Here we look at 6 oxygen-doped crystals. Their gap between filled and empty levels and distance to the site's neighbours, given in the table, come from calculations with r2SCAN+rVV10 carried out in VASP.

\begin{tabular}{lrrrr}
\hline
crystal & crystal structure & defect & gap between filled and empty levels (eV) & mean distance to neighbours (Å) \\
\hline
GaIn3N4 & P3m1 & O-doped, cell of 32 atoms & 0.0 & 2.14 \\
YSc2N3 & Pmmm & O-doped, cell of 24 atoms & 0.0 & 2.37 \\
Sc2AlN3 & P-3m1 & O-doped, cell of 24 atoms & 0.0 & 2.21 \\
ReNCl4 & I4 & O-doped, cell of 24 atoms & 0.1 & 1.71 \\
C & R-3m & O-doped, cell of 32 atoms & 0.4 & 1.48 \\
GeSe & Pnma & O-doped, cell of 32 atoms & 1.2 & 2.00 \\
\hline
\end{tabular}

- The distance to the site's neighbours is largest for O-doped YSc2N3, at 2.37 Å, and smallest for O-doped C, at 1.48 Å.
- If we order the crystals by distance to the site's neighbours, the gap between filled and empty levels mostly decreases along the list, so a larger distance to the site's neighbours tends to come with a smaller gap between filled and empty levels.
- A case that runs against it is O-doped GeSe, whose distance to the site's neighbours of 2.00 Å exceeds the 1.71 Å of O-doped ReNCl4, while its gap between filled and empty levels of 1.2 eV is larger than the value for O-doped ReNCl4, 0.1 eV.